# Computed maximum atomic spin moment and volume per atom across crystals that contain manganese

Listed below are the maximum atomic spin moment and volume per atom of 19 crystals that contain manganese. The numbers come from calculations with PBE as the method and the unnamed code as the code.

```
crystal               max. spin moment of an atom (μB)  volume per atom (Å³)
MgMnSe2 (R3m)                                    4.244                26.343
CaMnF4 (I4/mcm)                                  4.151                13.424
Mn3CdTe4 (P-3m1)                                 4.062                24.718
MnSnO3 (R-3)                                     4.051                12.396
La2Mn2N3Cl3 (P-6m2)                              3.942                20.125
Mn2AsCl (P-6m2)                                  3.857                19.349
MnS (I-4m2)                                      3.840                20.566
MnFe3CoPt3 (P-4m2)                               3.530                13.643
Mn2Bi2Se2O3 (I4/mmm)                             3.476                17.448
Sc2Mn2N3Cl3 (P-6m2)                              3.454                16.184
Li4MnCo3O8 (P2/m)                                2.515                 8.520
Na2MgMn3O8 (R-3m)                                2.488                11.149
Ba2HfMnO6 (P4/mmm)                               2.465                13.466
Mn3Fe4Pt (P4/mmm)                                2.260                12.084
MnO2 (P4_2nm)                                    2.211                 9.389
TiMn2B6 (R-3m)                                   1.874                 7.942
Mn2WB4 (Immm)                                    1.669                 8.542
MnW (R-3m)                                       1.634                14.186
MnCo (R-3m)                                      0.551                10.517
```

The volume per atom and the maximum atomic spin moment move mostly in the same direction: a larger volume per atom usually goes with a larger maximum atomic spin moment. Compare MnW with Li4MnCo3O8: although MnW has the larger volume per atom, 14.186 Å³ as opposed to 8.520 Å³, its maximum atomic spin moment (1.634 μB) is smaller than that of Li4MnCo3O8 (2.515 μB). With a volume per atom of 13.424 Å³ for CaMnF4 and 13.466 Å³ for Ba2HfMnO6, the two crystals are almost alike in this respect, yet their maximum atomic spin moment differs markedly, 4.151 μB compared with 2.465 μB. In the volume per atom column, the top value is found for MgMnSe2 and the bottom value for TiMn2B6, 26.343 Å³ and 7.942 Å³ respectively.